Computed band gap and mean nearest-neighbour distance for crystals that contain lithium

The table gives the band gap and mean nearest-neighbour distance calculated for 10 crystals that contain lithium. The calculations were performed with CP2K at the optB88-vdW level. Unlike the other columns, the mean atomic mass is determined by the composition alone and was not calculated.

| crystal | band gap (eV) | mean nearest-neighbour distance (Å) | mean atomic mass (u) |
|---|---|---|---|
| Li2CuSb (P6_3/mmc) | 0.000 | 2.6877 | 49.8 |
| Li2GaAu (F-43m) | 0.000 | 2.7017 | 70.1 |
| LiRh2As (Heusler) | 0.000 | 2.5854 | 71.9 |
| LiCuH2 (P4/mmm) | 0.000 | 1.9238 | 18.1 |
| Li3AgF4 (Pm-3m) | 0.946 | 2.2714 | 25.6 |
| BaLiP (P6_3/mmc) | 1.020 | 2.8758 | 58.4 |
| SrLiP (P6_3/mmc) | 1.504 | 2.7576 | 41.8 |
| LiYSe2 (R-3m) | 1.599 | 2.8463 | 63.4 |
| Li2GeS3 (Cc) | 2.243 | 2.2844 | 30.4 |
| Li2ClF (P3m1) | 5.135 | 2.0087 | 17.1 |

A larger mean nearest-neighbour distance is generally accompanied by a higher mean atomic mass, although the trend is not strict. A deviation is observed for BaLiP compared with LiRh2As. Its mean nearest-neighbour distance is larger (2.8758 Å against 2.5854 Å), but its mean atomic mass (58.4 u) is lower than that of LiRh2As (71.9 u). Among the crystals considered, BaLiP has the largest mean nearest-neighbour distance, at 2.8758 Å, while the smallest mean nearest-neighbour distance, 1.9238 Å, is obtained for LiCuH2.